Computed mean nearest-neighbour distance, surface energy and work function for films with (10-10) faces

The mean nearest-neighbour distance, surface energy and work function of 15 films with (10-10) faces were computed with PBEsol in the unnamed code. The table collects the results.

```
crystal          crystal structure    film  mean nearest-neighbour distance (Å)  surface energy (J/m²)  work function (eV)
NiPd(10-10)                   R-3m   4.6 Å                               2.4272                    2.0                5.04
TaNbC2(10-10)                P-3m1  13.5 Å                               2.2080                    2.2                4.66
Ni3C(10-10)                   R-3c   5.2 Å                               1.7984                    2.5                4.95
EuIn2Bi2(10-10)              P-3m1  13.9 Å                               3.0707                    0.5                4.02
Sn3Te2Se(10-10)              P-3m1   3.8 Å                               2.8573                    0.5                4.37
LiAg3(10-10)              P6_3/mmc   9.8 Å                               2.7540                    1.0                4.30
ZnGaAu(10-10)                P-62m  12.5 Å                               2.6331                    1.0                4.67
HfTi2N3(10-10)               P-3m1  10.6 Å                               2.0422                    2.9                4.07
Zr6ZnSb2(10-10)              P-62m  13.2 Å                               2.8158                    1.8                3.76
Cr2N(10-10)                  P-31m   8.2 Å                               1.8685                    2.9                4.42
Zr6GeBi2(10-10)              P-62m   6.6 Å                               2.7906                    1.4                3.75
V2AlC(10-10)              P6_3/mmc  12.5 Å                               2.1545                    3.4                3.90
In5Sn(10-10)                   R32   6.6 Å                               3.0742                    0.4                4.01
Al3CoNi2(10-10)              P-3m1  10.5 Å                               2.4024                    2.3                4.48
HfCr2(10-10)              P6_3/mmc   8.6 Å                               2.4875                    2.9                3.75
```

The mean nearest-neighbour distance tends to fall as the surface energy rises. An exception is V2AlC(10-10). Its surface energy is higher than that of Ni3C(10-10) (3.4 J/m² against 2.5 J/m²), but its mean nearest-neighbour distance is larger: 2.1545 Å against 1.7984 Å.